**Table of work function, surface energy and density of states near the Fermi level for films that contain cobalt**

Calculated work function, surface energy and density of states near the Fermi level of 8 films that contain cobalt (PBEsol, Quantum ESPRESSO).

| crystal | crystal structure | film | work function (eV) | surface energy (J/m²) | DOS within 0.2 eV of the Fermi level (states/eV per atom) |
|---|---|---|---|---|---|
| CoRuSi2(110) | P4/mmm | 6.1 Å | 5.0 | 1.43 | 0.4 |
| Al4Co2NiPt(110) | P4/mmm | 9.9 Å | 5.0 | 2.03 | 0.6 |
| CoCuSi2(010) | Pmc2_1 | 5.7 Å | 4.1 | 1.90 | 0.6 |
| ZrCoNiSi2(100) | I-4m2 | 3.7 Å | 4.4 | 2.42 | 0.7 |
| Al2CoNi(001) | P2_1 | 13.7 Å | 4.5 | 2.73 | 0.7 |
| Mn2CoAu(110) | P4/mmm | 6.3 Å | 4.6 | 1.87 | 0.7 |
| Co2Ni(110) | I4/mmm | 6.9 Å | 4.8 | 2.85 | 1.3 |
| FeCo2Ni(100) | I-4m2 | 3.5 Å | 4.8 | 2.83 | 1.3 |

- In most cases a crystal with a higher density of states near the Fermi level also has a higher surface energy.
- The trend does not hold for Mn2CoAu(110) and Al4Co2NiPt(110). Mn2CoAu(110) has the higher density of states near the Fermi level, 0.7 states/eV per atom against 0.6 states/eV per atom, but its surface energy is lower, 1.87 J/m² against 2.03 J/m².
- The surface energy is highest for Co2Ni(110) (2.85 J/m²) and lowest for CoRuSi2(110) (1.43 J/m²).
- Averaged over the 5 crystals that contain nickel, the surface energy is 2.57 J/m². Over the others it is 1.73 J/m².